Below are band gap and ionisation energy of 8 films that contain aluminium, all computed with PBE using GPAW 26.7.0. Prior to these runs, each structure was relaxed with PBEsol.

```
crystal,crystal structure,film,band gap (eV),ionisation energy (eV)
AlGaO3(100),C2/m,17.7 Å,3.287,7.0
AlHO2(001),Pa-3,4.8 Å,4.335,6.8
Al2O3(11-20),R-3c,4.8 Å,2.940,6.7
ScAlO3(11-20),R3m,11.2 Å,3.798,6.4
AlP(110),zinc blende,11.6 Å,1.254,5.6
Al2GaP3(11-20),P3m1,5.8 Å,0.444,5.6
AlGaSbAs(11-20),P3m1,6.3 Å,0.498,5.0
AlGaAsN(11-20),R3m,7.0 Å,0.847,4.7
```

Broadly, a crystal with a higher ionisation energy also has a larger band gap. Compared with AlGaAsN(11-20), Al2GaP3(11-20) has a higher ionisation energy (5.6 eV, 4.7 eV) and still a smaller band gap (0.444 eV, 0.847 eV).